Computed effective hole mass, elastic constant C44, effective electron mass and Debye temperature in crystals of three elements

Here I collect 10 crystals of three elements together with their effective hole mass, elastic constant C44, effective electron mass and Debye temperature. All values come from my own optB88-vdW calculations in CP2K.

| crystal | structure | hole mass (mₑ) | C44 (GPa) | electron mass (mₑ) | elastic Debye temperature (K) |
|---|---|---|---|---|---|
| LiAlS2 | R-3m | 0.70 | 34.75 | 0.505 | 569.8 |
| GaAlP2 | P-4m2 | 0.28 | 63.50 | 0.189 | 476.9 |
| ZnGeP2 | I-42d | 0.17 | 45.63 | 0.082 | 392.0 |
| YGaN2 | P-4m2 | 1.51 | 29.48 | 0.208 | 344.6 |
| LiTaSe2 | P6_3/mmc | 0.78 | 45.05 | 0.488 | 316.5 |
| Ga2CdS4 | spinel | 0.74 | 45.63 | 0.092 | 280.7 |
| SrCa2As2 | P-3m1 | 0.52 | 31.91 | 0.677 | 269.4 |
| GaAlSb2 | P-4m2 | 0.06 | 36.45 | 0.024 | 265.0 |
| LaTlSe2 | R-3m | 0.32 | 24.60 | 0.803 | 187.8 |
| CsLaTe2 | R-3m | 0.44 | 19.16 | 0.558 | 165.5 |

I find the highest elastic constant C44 for GaAlP2, at 63.50 GPa, and the lowest for CsLaTe2, at 19.16 GPa. On the whole, crystals with a larger effective electron mass have a lower elastic constant C44, though the rule is not strict. Compare GaAlP2 and GaAlSb2. The effective electron mass is 0.189 mₑ for GaAlP2 and 0.024 mₑ for GaAlSb2, the elastic constant C44 63.50 GPa and 36.45 GPa. Here the crystal with the larger effective electron mass has the higher elastic constant C44, contrary to the trend.